# Effective hole mass, minimum direct gap, formation energy and effective electron mass of crystals that contain copper, calculated values

The following table holds 6 crystals that contain copper together with their effective hole mass, minimum direct gap, formation energy and effective electron mass, all calculated by me with r2SCAN in the unnamed code.

```
crystal	structure	hole mass (mₑ)	minimum direct gap (eV)	formation energy (eV/atom)	electron mass (mₑ)
Cu2B2SeS3	C2	0.5	1.80	-0.39	0.4
CuI	zinc blende	0.5	1.67	-0.31	0.2
YCuTe2	I-42d	2.0	1.46	-0.85	1.4
Y2CuPSe2	I-4m2	1.1	1.39	-1.25	1.0
HfCu2Se3	C2/m	0.5	0.81	-0.86	0.8
CuInS2	P-4m2	0.2	0.32	-0.66	0.1
```

In most cases, the crystal with the larger effective electron mass has the lower formation energy. Not every pair follows this. For Cu2B2SeS3 the effective electron mass is 0.4 mₑ and for CuInS2 it is 0.1 mₑ, so Cu2B2SeS3 has the larger effective electron mass, yet the formation energy of Cu2B2SeS3, -0.39 eV/atom, is higher than that of CuInS2, -0.66 eV/atom.